# Crystals that contain oxygen: Poisson's ratio, density and shear modulus

This table holds calculated values of the Poisson's ratio, density and shear modulus for 9 crystals that contain oxygen. The calculations were done in the unnamed code at the HSE06+D3(BJ) level. The mean atomic mass is simply worked out from the formula, so it is not a result of the calculations.

```
crystal          Poisson's ratio  density (g/cm³)  shear modulus (GPa)  mean atomic mass (u)
AlGa2InO6 (Cm)             0.227            5.802                55.46                    38
NiO2 (P6_3mc)              0.235            5.193                54.36                    30
Nb2O5 (C2/m)               0.349            4.614                57.45                    38
V2O5 (P-1)                 0.307            3.374                29.95                    26
TeCO (R3m)                 0.234            3.249                 4.67                    52
SeCO (R3m)                 0.250            2.544                 3.88                    36
PH2C8OF3 (P-1)             0.315            1.844                 4.60                    13
CSO (R3m)                  0.266            1.540                 3.25                    20
PH13C16O2 (P-1)            0.319            1.458                 4.60                     8
```

Nb2O5 has the highest shear modulus of the table, 57.45 GPa. At the other end is CSO, with 3.25 GPa. There is a general tendency for the density to be higher in crystals whose shear modulus is higher. Compare PH13C16O2 with SeCO. Although the shear modulus of PH13C16O2 (4.60 GPa) is higher than that of SeCO (3.88 GPa), the density of PH13C16O2 (1.458 g/cm³) is lower than that of SeCO (2.544 g/cm³). For the 5 crystals that contain carbon, the mean shear modulus comes to 4.20 GPa. The remaining crystals average 49.30 GPa.